Calculated values of distance to the site's neighbours and change in volume per atom for 13 point defects in crystals that contain sulfur are collected in the table. The calculations used PET-OMat-S+D3(BJ) in UPET 0.3.1.

```json
[
  {"crystal": "LiHS", "crystal structure": "Pmc2_1", "defect": "Sb-doped, cell of 24 atoms", "mean distance to neighbours (Å)": 1.73, "change in volume (%)": 4.6},
  {"crystal": "W3MoSe6S2", "crystal structure": "P3m1", "defect": "I-doped, cell of 36 atoms", "mean distance to neighbours (Å)": 2.76, "change in volume (%)": 2.0},
  {"crystal": "In2SeS", "crystal structure": "P-6m2", "defect": "12.5% Sb", "mean distance to neighbours (Å)": 2.78, "change in volume (%)": 1.3},
  {"crystal": "Zn6TeS5", "crystal structure": "P3m1", "defect": "Cl-doped, cell of 48 atoms", "mean distance to neighbours (Å)": 2.58, "change in volume (%)": 1.2},
  {"crystal": "SiS2", "crystal structure": "CdI2 type", "defect": "2.08% Se", "mean distance to neighbours (Å)": 2.43, "change in volume (%)": 1.1},
  {"crystal": "Ga2S3", "crystal structure": "Cc", "defect": "As-doped, cell of 40 atoms", "mean distance to neighbours (Å)": 2.42, "change in volume (%)": 1.0},
  {"crystal": "KPt2S3", "crystal structure": "R-3m", "defect": "Se-doped, cell of 24 atoms", "mean distance to neighbours (Å)": 2.47, "change in volume (%)": 0.8},
  {"crystal": "ZnS", "crystal structure": "P6_3mc", "defect": "Cr-doped, cell of 32 atoms", "mean distance to neighbours (Å)": 2.34, "change in volume (%)": 0.1},
  {"crystal": "BiSbS2I2", "crystal structure": "Pmc2_1", "defect": "Pb-doped, cell of 24 atoms", "mean distance to neighbours (Å)": 2.85, "change in volume (%)": 0.1},
  {"crystal": "Sn2Se3S", "crystal structure": "P3m1", "defect": "5.56% Bi", "mean distance to neighbours (Å)": 2.86, "change in volume (%)": 0.1},
  {"crystal": "GaInS2", "crystal structure": "R3m", "defect": "Zn-doped, cell of 28 atoms", "mean distance to neighbours (Å)": 2.45, "change in volume (%)": -0.8},
  {"crystal": "Sn2SeS3", "crystal structure": "Cm", "defect": "5.56% As", "mean distance to neighbours (Å)": 2.70, "change in volume (%)": -1.1},
  {"crystal": "Mo4SeS7", "crystal structure": "P3m1", "defect": "14.3% N", "mean distance to neighbours (Å)": 2.03, "change in volume (%)": -5.1}
]
```

At the top of the range, Sn2Se3S with 5.56% Bi reaches a distance to the site's neighbours of 2.86 Å. At the bottom stands Sb-doped LiHS with 1.73 Å. Across the table, the change in volume per atom and the distance to the site's neighbours vary without a clear connection.